### Computed maximum gap near the Fermi level and maximum atomic spin moment for point defects in crystals that contain tantalum

Here are 8 point defects in crystals that contain tantalum, each with its maximum gap near the Fermi level and maximum atomic spin moment. The numbers come from calculations with PBE, run in SIESTA. The atomic positions and cells come from an earlier relaxation with PBEsol.

| crystal | crystal structure | defect | max. gap near the Fermi level (eV) | max. spin moment of an atom (μB) |
|---|---|---|---|---|
| LiTaO3 | R3c | Ta vacancy, cell of 39 atoms | 2.26 | 1.004 |
| Li2TaNbO6 | R3 | Li vacancy (site 1 of 2), cell of 39 atoms | 3.22 | 0.131 |
| LuTaO4 | P2/c | Lu vacancy, cell of 23 atoms | 3.34 | 0.122 |
| Li5TaO5 | C2/m | W-doped, cell of 66 atoms | 3.05 | 0.607 |
| Ta3VO10 | Amm2 | 10% N | 0.75 | 0.697 |
| Ta2Cd2O7 | Fd-3m | Li-doped, cell of 44 atoms | 2.28 | 0.660 |
| Ba2TaAlO6 | Fm-3m | Ta vacancy, cell of 39 atoms | 3.51 | 0.474 |
| TaInO4 | P2/c | In vacancy, cell of 23 atoms | 2.97 | 0.642 |

Of all the crystals here, the Ta vacancy in Ba2TaAlO6 has the largest maximum gap near the Fermi level, at 3.51 eV. Ta3VO10 with 10% N has the smallest, at 0.75 eV. The maximum gap near the Fermi level and the maximum atomic spin moment mostly pull in opposite directions. A larger maximum gap near the Fermi level usually comes with a smaller maximum atomic spin moment. The Ta vacancy in LiTaO3 and Ta3VO10 with 10% N go against this tendency. The Ta vacancy in LiTaO3 has the larger maximum gap near the Fermi level, 2.26 eV against 0.75 eV. Yet its maximum atomic spin moment is larger, 1.004 μB against 0.697 μB.